## Distance to the site's neighbours and gap between filled and empty levels computed for tungsten-doped crystals

What follows are calculated distance to the site's neighbours and gap between filled and empty levels for 7 tungsten-doped crystals. I did the calculations in VASP at the PBE+D3(BJ) level.

```json
[
  {"crystal": "MoS2", "crystal structure": "P6_3/mmc", "defect": "W-doped, cell of 24 atoms", "mean distance to neighbours (Å)": 2.40, "gap between filled and empty levels (eV)": 0.780},
  {"crystal": "Mo2SeS3", "crystal structure": "C2/m", "defect": "W-doped, cell of 24 atoms", "mean distance to neighbours (Å)": 2.44, "gap between filled and empty levels (eV)": 0.723},
  {"crystal": "Mo2Se3S", "crystal structure": "P3m1", "defect": "W-doped, cell of 24 atoms", "mean distance to neighbours (Å)": 2.53, "gap between filled and empty levels (eV)": 0.682},
  {"crystal": "MoSeS", "crystal structure": "P-3m1", "defect": "W-doped, cell of 36 atoms", "mean distance to neighbours (Å)": 2.41, "gap between filled and empty levels (eV)": 0.680},
  {"crystal": "MoTeSe", "crystal structure": "P-6m2", "defect": "W-doped, cell of 24 atoms", "mean distance to neighbours (Å)": 2.71, "gap between filled and empty levels (eV)": 0.602},
  {"crystal": "Mo2TeSe3", "crystal structure": "P3m1", "defect": "W-doped, cell of 24 atoms", "mean distance to neighbours (Å)": 2.54, "gap between filled and empty levels (eV)": 0.594},
  {"crystal": "MoTeS", "crystal structure": "P6_3mc", "defect": "W-doped, cell of 24 atoms", "mean distance to neighbours (Å)": 2.57, "gap between filled and empty levels (eV)": 0.388}
]
```

There is a loose tendency for crystals with a larger gap between filled and empty levels to have a smaller distance to the site's neighbours. Compare W-doped Mo2SeS3 with W-doped MoSeS. The gap between filled and empty levels of W-doped Mo2SeS3 is 0.723 eV, that of W-doped MoSeS 0.680 eV, but the distance to the site's neighbours of W-doped Mo2SeS3, 2.44 Å, is larger than that of W-doped MoSeS, 2.41 Å. I averaged the gap between filled and empty levels separately: 0.528 eV for the 3 crystals that contain tellurium, and 0.716 eV for the rest. The gap between filled and empty levels ranges from 0.388 eV for W-doped MoTeS up to 0.780 eV for W-doped MoS2.